# Tin-doped crystals: maximum gap near the Fermi level, change in volume per atom and distance to the site's neighbours

We report here the maximum gap near the Fermi level, change in volume per atom and distance to the site's neighbours of 11 tin-doped crystals, as calculated at the PBEsol level in VASP 6.6.1.

```
crystal     crystal structure                                                                defect  max. gap near the Fermi level (eV)  change in volume (%)  mean distance to neighbours (Å)
BPO4                      I-4                                            Sn-doped, cell of 30 atoms                               4.390                 5.634                             1.94
Ga5InAs3P3                 Pm                                            Sn-doped, cell of 24 atoms                               0.206                 3.072                             2.57
Ga2B3N5                    Cm                                            Sn-doped, cell of 30 atoms                               2.161                 3.066                             2.05
SiO2                   P6_322                                            Sn-doped, cell of 36 atoms                               3.975                 3.032                             1.92
AlGaO3                    R32                                            Sn-doped, cell of 40 atoms                               3.254                 2.978                             2.16
Ga2InN3                 I-4m2     Sn-doped, +2% biaxial strain in the (001) plane, cell of 30 atoms                               0.389                 2.066                             2.10
SiC                  wurtzite                                            Sn-doped, cell of 48 atoms                               2.140                 1.896                             2.10
Al2AsP                    R3m  Sn-doped, +1.2% biaxial strain in the (0001) plane, cell of 28 atoms                               0.864                 1.576                             2.60
AlGaInP3                 P3m1                                            Sn-doped, cell of 24 atoms                               1.120                 0.417                             2.52
ScN                  P6_3/mmc                                            Sn-doped, cell of 32 atoms                               0.605                 0.220                             2.17
AlGa3Sb4                 Pmm2                                            Sn-doped, cell of 32 atoms                               0.259                -0.024                             2.62
```

In general, the distance to the site's neighbours tends to be smaller where the maximum gap near the Fermi level is larger. This tendency is not without exceptions. Sn-doped AlGaInP3 has a larger maximum gap near the Fermi level than Sn-doped Ga2InN3 (1.120 eV against 0.389 eV), yet its distance to the site's neighbours is larger (2.52 Å against 2.10 Å). The largest distance to the site's neighbours in the table is that of Sn-doped AlGa3Sb4 (2.62 Å), and the smallest is that of Sn-doped SiO2 (1.92 Å). Crystals that contain aluminium, of which there are 4, show a mean distance to the site's neighbours of 2.48 Å, against 2.12 Å for the rest of the table.